The table below collects the mean nearest-neighbour distance, Poisson's ratio and density for 9 crystals that contain bromine, computed with LDA in VASP. One column doesn't come from the calculations at all. The mean atomic mass follows directly from each formula.

```
crystal         structure  mean nearest-neighbour distance (Å)  Poisson's ratio  mean atomic mass (u)  density (g/cm³)
Li5Br2Cl3            R-3m                                2.537            0.230                  30.1              3.0
CsPbBr2Cl          P4/mmm                                3.063            0.338                 107.1              4.8
MgSn2Br6            P-31m                                2.715            0.362                  82.3              4.6
AgBr          zinc blende                                2.613            0.461                  93.9              5.7
CsBa2PBr2           P-6m2                                3.284            0.300                  99.7              4.5
CuAgBr2             P-4m2                                2.447            0.436                  82.8              5.7
Cs2Sn2Br3Cl3           Cm                                2.965            0.330                  84.9              4.1
CsPbBrCl2          P4/mmm                                3.021            0.340                  98.2              4.6
CuSbBr4              P2/m                                2.612            0.367                  84.2              5.3
```

As a rough rule in this table, a higher density goes along with a higher Poisson's ratio, with some exceptions. One exception is CsPbBr2Cl against MgSn2Br6: CsPbBr2Cl has the higher density (4.8 g/cm³ against 4.6 g/cm³), yet its Poisson's ratio is lower, 0.338 against 0.362. Here's one grouping: 4 crystals that contain chlorine, with a mean Poisson's ratio of 0.309, and the others, with a mean of 0.385. Nothing in the table has a Poisson's ratio above that of AgBr, 0.461, or below that of Li5Br2Cl3, 0.230.